### Table of density, formation energy and mean nearest-neighbour distance for crystals of space group R-3m

For 18 crystals of space group R-3m, the table gives the density, formation energy and mean nearest-neighbour distance as calculated in the unnamed plane-wave code at the r2SCAN+rVV10 level. The mean atomic mass was obtained from the formula and is not an output of the runs.

\begin{tabular}{lrrrr}
\hline
crystal & density (g/cm³) & mean atomic mass (u) & formation energy (eV/atom) & mean nearest-neighbour distance (Å) \\
\hline
Li2Pd3SO8 & 5.39 & 35 & -0.941 & 1.816 \\
Li2Pd3TeO8 & 5.93 & 42 & -1.015 & 1.959 \\
BaCoF6 & 4.69 & 39 & -2.848 & 1.960 \\
PdRuO2 & 8.77 & 60 & -0.725 & 2.017 \\
Ta2BP & 11.95 & 101 & -0.720 & 2.347 \\
NiIrSi4 & 7.13 & 61 & -0.442 & 2.358 \\
LiCoIrSi & 10.83 & 72 & -0.504 & 2.358 \\
HfNiSi4 & 6.33 & 58 & -0.363 & 2.366 \\
HfNi3 & 11.83 & 89 & -0.505 & 2.504 \\
GeSb2S4 & 4.65 & 63 & -0.133 & 2.521 \\
GePb3Se4 & 7.00 & 126 & -0.377 & 2.668 \\
AgMo & 10.55 & 102 & 0.559 & 2.744 \\
AlMo & 6.64 & 61 & -0.002 & 2.769 \\
Sn2SeS & 5.68 & 87 & -0.462 & 2.923 \\
Bi2TeSe2 & 7.58 & 141 & -0.347 & 2.943 \\
InAg & 9.13 & 111 & 0.008 & 2.957 \\
CdPbTe2 & 7.76 & 144 & -0.442 & 3.090 \\
SnI2 & 5.07 & 124 & -0.795 & 3.184 \\
\hline
\end{tabular}

There is a tendency for the mean atomic mass to be higher when the mean nearest-neighbour distance is larger. AlMo and Ta2BP go against this tendency. AlMo has the larger mean nearest-neighbour distance (2.769 Å against 2.347 Å), yet its mean atomic mass is lower: 61 u against 101 u. Sn2SeS and GePb3Se4 also go against the tendency. With 2.923 Å, Sn2SeS has a larger mean nearest-neighbour distance than GePb3Se4 with 2.668 Å. Its mean atomic mass is nevertheless lower: 87 u against 126 u. Similar mean nearest-neighbour distances do not guarantee similar mean atomic masses: Sn2SeS has 2.923 Å and 87 u, Bi2TeSe2 has 2.943 Å and 141 u.